Minimum direct gaps of crystals that contain oxygen

Calculations with PBE0 in PySCF supply the minimum direct gaps of 9 crystals that contain oxygen, which the following table sets side by side. Before these calculations, r2SCAN relaxes the crystal structures. The mean atomic mass is simple arithmetic on the formula, not an output of the calculations.

```json
[
  {"crystal": "GeCO4 (F-43m)", "minimum direct gap (eV)": 6.220, "mean atomic mass (u)": 25},
  {"crystal": "SiGeO4 (Cmmm)", "minimum direct gap (eV)": 5.683, "mean atomic mass (u)": 27},
  {"crystal": "SiGeO4 (F-43m)", "minimum direct gap (eV)": 6.876, "mean atomic mass (u)": 27},
  {"crystal": "KNbO3 (R3m)", "minimum direct gap (eV)": 5.332, "mean atomic mass (u)": 36},
  {"crystal": "BaTiO3 (cubic perovskite)", "minimum direct gap (eV)": 3.964, "mean atomic mass (u)": 47},
  {"crystal": "HfTiO4 (P-4m2)", "minimum direct gap (eV)": 4.701, "mean atomic mass (u)": 48},
  {"crystal": "HfGeO4 (P-4m2)", "minimum direct gap (eV)": 3.316, "mean atomic mass (u)": 53},
  {"crystal": "LaCuSO (P4/nmm)", "minimum direct gap (eV)": 3.581, "mean atomic mass (u)": 63},
  {"crystal": "LaCuSeO (P4/nmm)", "minimum direct gap (eV)": 3.217, "mean atomic mass (u)": 74}
]
```

Sort the crystals by minimum direct gap, and their mean atomic masses mostly run the other way. With a minimum direct gap of 6.876 eV, SiGeO4 (F-43m) outranks GeCO4 at 6.220 eV. Its mean atomic mass, however, comes out higher: 27 u for SiGeO4 (F-43m) against 25 u for GeCO4.